For 9 films with (001) faces that contain silicon, the surface energy, mean nearest-neighbour distance and density of states near the Fermi level were calculated with PBE in the unnamed plane-wave code and collected in the table below.

```
crystal           crystal structure    film  surface energy (J/m²)  mean nearest-neighbour distance (Å)  DOS within 0.2 eV of the Fermi level (states/eV per atom)
W2MoSi6(001)                   C2/m  17.9 Å                   2.72                               2.5718                                                      0.351
Ni2RuSi6(001)                  Immm  11.7 Å                   1.57                               2.3711                                                      0.422
NiPdSi2(001)                 P2_1/m  11.8 Å                   1.64                               2.3304                                                      0.435
Ta3SiGe5(001)                    C2  20.3 Å                   1.66                               2.6136                                                      0.478
CoNiSi2(001)                   P2_1  13.4 Å                   1.21                               2.3183                                                      0.494
NiSi(001)                      Pnma   8.5 Å                   1.90                               2.2827                                                      0.529
PtSi(001)                      Pnma   6.0 Å                   1.40                               2.4266                                                      0.530
Ta2NbSi2Ge4(001)               C222  13.4 Å                   1.75                               2.6360                                                      0.697
TiSiGe(001)                    C2/c   6.5 Å                   1.69                               2.5672                                                      0.979
```

Sorting the crystals by mean nearest-neighbour distance left their values of density of states near the Fermi level without any clear pattern. Averaged over the 3 crystals that contain germanium, the density of states near the Fermi level was 0.718 states/eV per atom, and over the rest 0.460 states/eV per atom.